### Debye temperature, formation energy, minimum optical phonon frequency and longitudinal speed of sound of crystals that contain tin

The table covers 10 crystals that contain tin. Each row gives the Debye temperature, formation energy, minimum optical phonon frequency and longitudinal speed of sound as calculated with SevenNet-0 in SevenNet 0.13.0.

```
crystal,structure,elastic Debye temperature (K),formation energy (eV/atom),min. optical phonon at Γ (cm⁻¹),longitudinal speed of sound (km/s)
TiGe2SnO8,Cmmm,637.9,-1.9827,130,7.568
HfSiSn2O8,Pmmm,543.6,-2.2580,-42,6.974
Ba3Ti2SnO9,P-3m1,535.8,-2.8352,-106,6.688
Si9Sn,I-4,438.6,0.0327,115,6.744
GeSnSeS3,Ima2,235.9,-0.2960,45,3.667
SiSn,Imm2,216.1,0.1608,57,4.149
Si2GeSn3S12,P1,211.5,-0.3734,41,3.394
Zn2SiSnAs4,Ama2,195.3,-0.1620,45,3.800
ErAgSn,half-Heusler,167.1,-0.5255,111,3.361
Ge11Sn,Cm,161.0,0.0147,41,3.275
```

TiGe2SnO8 has the highest longitudinal speed of sound in the table at 7.568 km/s, and Ge11Sn the lowest longitudinal speed of sound at 3.275 km/s. There is a tendency for the longitudinal speed of sound to be higher where the Debye temperature is higher. Ba3Ti2SnO9 has a higher Debye temperature than Si9Sn (535.8 K vs. 438.6 K), yet the longitudinal speed of sound of Ba3Ti2SnO9 is lower: 6.688 km/s vs. 6.744 km/s.

In the phonon table, a negative frequency stands for an imaginary one. Any imaginary mode means the structure is not stable in this form.